For 13 point defects in crystals that contain arsenic, we calculated the substitution energy and distance to the site's neighbours with PET-MAD-S 1.6, using UPET. The results are collected in the table.

```
crystal      crystal structure                                                                 defect  substitution energy (eV)  mean distance to neighbours (Å)
In3AsPN                   P3m1                                              C-doped, cell of 24 atoms                      2.64                             2.19
Li2Mg3As2S              P4/mmm                                              I-doped, cell of 32 atoms                      2.01                             2.89
Th4AsP3                  Im-3m                                             Sn-doped, cell of 32 atoms                      1.92                             3.20
B5As2P3                   Imm2                                             Se-doped, cell of 30 atoms                      1.09                             2.11
SnAs                 rock salt                                             Si-doped, cell of 32 atoms                      0.97                             2.83
Zn2Si2As3P                  C2                                             Te-doped, cell of 32 atoms                      0.95                             2.62
Al2Ga2InAs5                R3m                                             Si-doped, cell of 30 atoms                      0.93                             2.41
Ga2InSb2As                P3m1                                             Pb-doped, cell of 24 atoms                      0.82                             2.85
Al2Ga3As5                  R3m                                             Sb-doped, cell of 40 atoms                      0.70                             2.59
In2SbAs                   P4mm                                             Ge-doped, cell of 32 atoms                      0.55                             2.49
Mg2AsI                    P3m1  Al-doped, −0.75% biaxial strain in the (0001) plane, cell of 36 atoms                      0.30                             2.41
GaAlAs2                     Cm                                              S-doped, cell of 32 atoms                     -0.45                             2.49
Al3SbAs2                  Imm2                                              S-doped, cell of 30 atoms                     -1.25                             2.50
```

In this table, the substitution energy and the distance to the site's neighbours show no clear relation. With 3.20 Å, the distance to the site's neighbours of Sn-doped Th4AsP3 is the largest in this table. The distance to the site's neighbours of Se-doped B5As2P3, 2.11 Å, is the smallest. All defects here carry no charge. Their energies refer to atoms exchanged with the pure elements.